# Band gap, electron affinity and ionisation energy of films that contain magnesium

For 9 films that contain magnesium, we calculated the band gap, electron affinity and ionisation energy with PBE0@PBE, using GPAW. The results are collected in the following table. All calculations start from structures relaxed beforehand with PBE.

```
crystal         crystal structure    film  band gap (eV)  electron affinity (eV)  ionisation energy (eV)
SrMgF4(010)                Cmc2_1   7.4 Å          9.208                    1.08                    10.3
MgF2(001)                  rutile   6.2 Å          9.141                    1.45                    10.6
MgBe3O4(010)                   Cm   7.1 Å          6.289                    1.29                     7.6
MgO(110)                rock salt   7.5 Å          4.183                    2.18                     6.4
MgZnSeS(11-20)               P3m1  12.1 Å          4.047                    3.08                     7.1
MgPbSeS(11-20)                R3m   4.0 Å          4.020                    2.28                     6.3
Mg3Zn2O5(001)                Immm  22.7 Å          3.639                    3.92                     7.6
BaMg2P2(11-20)              P-3m1  11.0 Å          2.568                    2.20                     4.8
SrMg2N2(11-20)              P-3m1   7.3 Å          2.298                    2.21                     4.5
```

The largest electron affinity in the table belongs to Mg3Zn2O5(001), with 3.92 eV, and the smallest to SrMgF4(010), with 1.08 eV. In most cases, the crystal with the larger electron affinity has the smaller band gap. An exception: MgZnSeS(11-20) has an electron affinity of 3.08 eV and BaMg2P2(11-20) one of 2.20 eV, so the electron affinity of MgZnSeS(11-20) is larger. Even so, the band gap of MgZnSeS(11-20) (4.047 eV) is larger than that of BaMg2P2(11-20) (2.568 eV). Mg3Zn2O5(001) and SrMg2N2(11-20) form a further exception: Mg3Zn2O5(001) has the larger electron affinity of the two (3.92 eV against 2.21 eV), but its band gap is larger than that of SrMg2N2(11-20) (3.639 eV against 2.298 eV).